Band gap, Fermi velocity and density across crystals of two elements

Quantum ESPRESSO calculations with PBE+D2 gave the band gap, Fermi velocity and density of the 6 crystals of two elements set out in the table.

| crystal | structure | band gap (eV) | mean Fermi velocity (×10⁵ m/s) | density (g/cm³) |
|---|---|---|---|---|
| CoTe2 | CdI2 type | 0.000 | 5.4 | 7.641 |
| MoP | WC type | 0.000 | 6.1 | 7.332 |
| MoN | WC type | 0.000 | 6.4 | 9.200 |
| ScAg | CsCl type | 0.000 | 4.3 | 6.251 |
| SbTe | P6_3/mmc | 0.000 | 5.1 | 5.515 |
| CuI | rock salt | 0.000 | 4.0 | 7.085 |

Of the crystals listed, MoN has the highest density, at 9.200 g/cm³, whilst SbTe has the lowest, at 5.515 g/cm³. Fermi velocity and density broadly go together here: a higher Fermi velocity usually comes with a higher density. It does not hold for SbTe against CuI: Fermi velocity 5.1 ×10⁵ m/s against 4.0 ×10⁵ m/s, but density 5.515 g/cm³ against 7.085 g/cm³, so the density of SbTe is lower.